## Calculated band gap, electron affinity and ionisation energy for films that contain selenium

For 13 films that contain selenium, band gap, electron affinity and ionisation energy as calculated with HSEsol using VASP 6.6.1. Structures were relaxed beforehand with PBEsol.

| crystal | crystal structure | film | band gap (eV) | electron affinity (eV) | ionisation energy (eV) |
|---|---|---|---|---|---|
| ZnHgSeS(11-20) | P3m1 | 6.0 Å | 2.47 | 3.92 | 6.38 |
| SnPbTeSe(11-20) | R3m | 6.6 Å | 0.65 | 4.02 | 4.67 |
| Hg2SeS(11-20) | P3m1 | 8.5 Å | 1.60 | 4.57 | 6.16 |
| CdHgSeS(11-20) | R3m | 4.2 Å | 2.39 | 3.82 | 6.20 |
| ZnHg2Te2Se(100) | Imm2 | 4.4 Å | 2.01 | 3.60 | 5.61 |
| Hg2TeSe(110) | Pmc2_1 | 3.9 Å | 1.56 | 4.08 | 5.64 |
| ScTlSe2(11-20) | R-3m | 7.8 Å | 1.82 | 3.34 | 5.16 |
| ZnCdTeSe(11-20) | P3m1 | 8.5 Å | 2.38 | 3.64 | 6.03 |
| Pb2SeS(100) | Pmn2_1 | 4.3 Å | 2.25 | 3.05 | 5.30 |
| SnPbSeS(11-20) | R3m | 6.3 Å | 0.59 | 3.92 | 4.50 |
| Y6Sc3Al3Se4O14(11-20) | – | 8 Å, Se at the surface | 3.72 | 3.73 | 7.45 |
| SnPbSe2(11-20) | R-3m | 4.3 Å | 1.74 | 3.35 | 5.08 |
| Ge5Te2Se2S(010) | Cm | 8.0 Å | 1.13 | 3.98 | 5.11 |

On the whole, the larger the band gap, the higher the ionisation energy. Against the trend, Pb2SeS(100) has a larger band gap than Hg2SeS(11-20), 2.25 eV against 1.60 eV, while its ionisation energy of 5.30 eV is lower than the 6.16 eV of Hg2SeS(11-20). ScTlSe2(11-20) and Hg2TeSe(110) are a further exception: ScTlSe2(11-20) has the larger band gap (1.82 eV against 1.56 eV), yet its ionisation energy is lower (5.16 eV against 5.64 eV). Mean band gap: 0.99 eV for the 3 crystals that contain tin, 2.13 eV for the rest. Of all entries, Y6Sc3Al3Se4O14(11-20) has the largest band gap and SnPbSeS(11-20) the smallest band gap, with 3.72 eV and 0.59 eV.